We consider 15 crystals that contain manganese. Their net spin moment per atom and Young's modulus were calculated at the PBEsol level with GPAW 26.7.0 and are listed in the table.

```
crystal                    net moment per atom (μB)  Young's modulus (GPa)
MnCdTeSe (R3m)                                  1.2                     38
KLiMnS2 (I-4m2)                                 1.0                     37
Mn3InC (Pm-3m)                                  0.8                    309
MnGaNi2 (Heusler)                               1.0                    119
KMnCuS2 (I-4m2)                                 1.0                     49
HfMn (CsCl type)                                0.4                    186
Mn4Se3S (P-43m)                                 2.4                     35
Mn3Ge (Pm-3n)                                   0.5                    223
Cs2MnHgF6 (Fm-3m)                               0.3                     16
NaMnH3 (cubic perovskite)                       0.0                     85
Cs4MnAs2Cl12 (R-3m)                             0.3                     25
MnPt (R-3m)                                     2.0                    159
CaMnF6 (Fm-3m)                                  0.4                     67
CsRbMnF6 (F-43m)                                0.3                     19
Mn3Si (Cu3Au type)                              1.2                    217
```

No systematic connection between the Young's modulus and the net spin moment per atom is apparent in these results. The Young's modulus ranges from 16 GPa for Cs2MnHgF6 to 309 GPa for Mn3InC.